**Films with (001) faces that contain selenium and their calculated density of states near the Fermi level, work function and mean nearest-neighbour distance**

The table below lists the density of states near the Fermi level, work function and mean nearest-neighbour distance of 13 films with (001) faces that contain selenium, as calculated with PBEsol in VASP.

```
crystal,crystal structure,film,DOS within 0.2 eV of the Fermi level (states/eV per atom),work function (eV),mean nearest-neighbour distance (Å)
Zr4SeN4O(001),–,"8 Å, Se at the surface",0.10,4.62,2.129
TaSeN(001),P2_1/c,8.4 Å,0.11,5.63,2.143
Co3Se4(001),C2/m,10.6 Å,0.91,5.05,2.271
Pd4Se(001),P-42_1c,5.6 Å,0.82,4.95,2.391
Ta4GaSe8(001),F-43m,15.5 Å,0.37,4.63,2.484
PdSbSe(001),P2_13,9.5 Å,0.41,4.75,2.561
Re2Te3Se(001),–,"13 Å, Se at the surface",0.71,4.88,2.564
MnSe(001),–,"8 Å, Mn at the surface",0.40,4.36,2.600
ScSe(001),–,"8 Å, Sc at the surface",0.53,3.04,2.610
ScIn2Se3(001),–,"8 Å, In at the surface",0.79,4.31,2.734
ScPb2Se3(001),–,"8 Å, Pb at the surface",0.51,3.19,2.783
TeSe(001),P4/mmm,9.4 Å,0.56,4.38,2.793
YSe(001),rock salt,11.4 Å,0.52,2.93,2.843
```

The work function ranges from 2.93 eV for YSe(001) to 5.63 eV for TaSeN(001). A larger mean nearest-neighbour distance is generally accompanied by a smaller work function in this table. Consider, as a counterexample, Pd4Se(001) and Zr4SeN4O(001). The mean nearest-neighbour distance is 2.391 Å for Pd4Se(001) and 2.129 Å for Zr4SeN4O(001), whereas the work function is 4.95 eV and 4.62 eV, so the work function of Pd4Se(001) is larger despite its larger mean nearest-neighbour distance. The mean work function is 3.51 eV among the 3 crystals that contain scandium and 4.62 eV among the rest.